For 10 crystals of space group P-3m1 we calculated the density and volume per atom with PBE in the unnamed plane-wave code. The values are set out in the following table. The mean atomic mass column comes from the formula alone and involves no calculation.

| crystal | density (g/cm³) | mean atomic mass (u) | volume per atom (Å³) |
|---|---|---|---|
| Ir3O2 | 15.414 | 121.7 | 13.1 |
| Au3Cl2 | 8.973 | 132.4 | 24.5 |
| Cd5HgO6 | 8.625 | 71.6 | 13.8 |
| NbMo3Te8 | 6.907 | 116.8 | 28.1 |
| Zr2Zn2N | 6.630 | 65.4 | 16.4 |
| In2GeO | 6.034 | 79.6 | 21.9 |
| Mg3CdTe4 | 5.286 | 87.0 | 27.3 |
| Mn2Cl3 | 3.196 | 43.2 | 22.5 |
| Ca2Ti2N | 3.036 | 38.0 | 20.8 |
| Si3P2 | 3.035 | 29.2 | 16.0 |

At the top of the range for density is Ir3O2, with 15.414 g/cm³. At the bottom is Si3P2, with 3.035 g/cm³. Crystals whose mean atomic mass is higher mostly show a higher density as well. Mg3CdTe4 and Cd5HgO6 are an exception: the mean atomic mass of Mg3CdTe4 is higher (87.0 u against 71.6 u), but its density of 5.286 g/cm³ is lower than that of Cd5HgO6 (8.625 g/cm³). The lower density of Mg3CdTe4 follows from the space its atoms occupy. Its volume per atom is 27.3 Å³, against 13.8 Å³ for Cd5HgO6, which outweighs the higher mean atomic mass. The 3 crystals that contain oxygen have a mean density of 10.024 g/cm³, against 5.295 g/cm³ for the remainder.